# A computational survey of maximum gap near the Fermi level, defect formation energy, outward shift of the neighbours and maximum shift of a host atom in point defects in crystals that contain bromine

We report the maximum gap near the Fermi level, defect formation energy, outward shift of the neighbours and maximum shift of a host atom of 9 point defects in crystals that contain bromine, calculated at the PBE level with GPAW 26.7.0.

<table>
<tr><th>crystal</th><th>crystal structure</th><th>defect</th><th>max. gap near the Fermi level (eV)</th><th>defect formation energy (eV)</th><th>mean outward shift of neighbours (Å)</th><th>max. shift of a host atom (Å)</th></tr>
<tr><td>Li2BrCl</td><td>P4/mmm</td><td>Cl-on-Br antisite, cell of 32 atoms</td><td>5.397</td><td>-0.5</td><td>-0.08</td><td>0.077</td></tr>
<tr><td>Na3BrCl2</td><td>P-6m2</td><td>Cl-on-Br antisite, cell of 24 atoms</td><td>4.015</td><td>-0.4</td><td>-0.06</td><td>0.062</td></tr>
<tr><td>KInBr2</td><td>P-3m1</td><td>In-on-K antisite, cell of 36 atoms</td><td>2.507</td><td>2.1</td><td>0.00</td><td>0.027</td></tr>
<tr><td>SrBr2</td><td>Pnma</td><td>Br vacancy (3-fold site), cell of 23 atoms</td><td>3.388</td><td>4.1</td><td>-0.05</td><td>0.063</td></tr>
<tr><td>NaBr</td><td>R-3m</td><td>Br vacancy, +1.5% biaxial strain in the (111) plane, cell of 31 atoms</td><td>3.486</td><td>4.2</td><td>0.06</td><td>0.057</td></tr>
<tr><td>NaBiBr2F2</td><td>P4mm</td><td>Na vacancy, +2% biaxial strain in the (001) plane, cell of 23 atoms</td><td>1.667</td><td>4.3</td><td>0.11</td><td>0.117</td></tr>
<tr><td>CsAuBr3</td><td>I4/mmm</td><td>Cs vacancy, cell of 29 atoms</td><td>1.109</td><td>4.5</td><td>0.06</td><td>0.146</td></tr>
<tr><td>Cs2InAgBr6</td><td>Fm-3m</td><td>Cs vacancy, cell of 29 atoms</td><td>0.489</td><td>4.6</td><td>0.07</td><td>0.129</td></tr>
<tr><td>LiBr</td><td>rock salt</td><td>Br-on-Li antisite, cell of 54 atoms</td><td>2.603</td><td>8.1</td><td>0.23</td><td>0.454</td></tr>
</table>

The Br-on-Li antisite in LiBr shows the largest outward shift of the neighbours of the set (0.23 Å). At the other end lies the Cl-on-Br antisite in Li2BrCl, with -0.08 Å. On the whole, the data show a positive tendency, with a higher defect formation energy mostly found alongside a larger outward shift of the neighbours. One exception is the In-on-K antisite in KInBr2 relative to the Br vacancy in SrBr2. The outward shift of the neighbours is 0.00 Å for the In-on-K antisite in KInBr2 and -0.05 Å for the Br vacancy in SrBr2, but the defect formation energy of the In-on-K antisite in KInBr2, 2.1 eV, is lower than the 4.1 eV of the Br vacancy in SrBr2.

All defects are treated as neutral, and their energies refer to atoms exchanged with the pure elements.